# Crystals of space group I-4m2 that contain sulfur and their calculated formation energy, lattice parameter a and density

What follows is a table of 6 crystals of space group I-4m2 that contain sulfur together with their formation energy, lattice parameter a and density, each value calculated with SevenNet-l3i5 in SevenNet.

| crystal | formation energy (eV/atom) | a (Å) | density (g/cm³) |
|---|---|---|---|
| MgZn2S3 | -1.013 | 3.908 | 3.3 |
| Sc2GeS4 | -1.341 | 5.232 | 3.3 |
| GaGeSbS4 | -0.209 | 5.417 | 4.2 |
| InGeSbS4 | -0.252 | 5.499 | 4.5 |
| GeSb2S4 | -0.149 | 5.515 | 4.4 |
| GeBiSbS4 | -0.184 | 5.574 | 5.2 |

Looking at the lattice parameter a column, GeBiSbS4 stands at the top with 5.574 Å, whereas MgZn2S3, at 3.908 Å, has the smallest lattice parameter a of the table. Comparing the columns shows that a higher density mostly accompanies a larger lattice parameter a, even if the pattern has exceptions. One exception is GeSb2S4 compared with InGeSbS4. Although the lattice parameter a of GeSb2S4 is larger, at 5.515 Å against 5.499 Å, its density of 4.4 g/cm³ is lower than the 4.5 g/cm³ of InGeSbS4.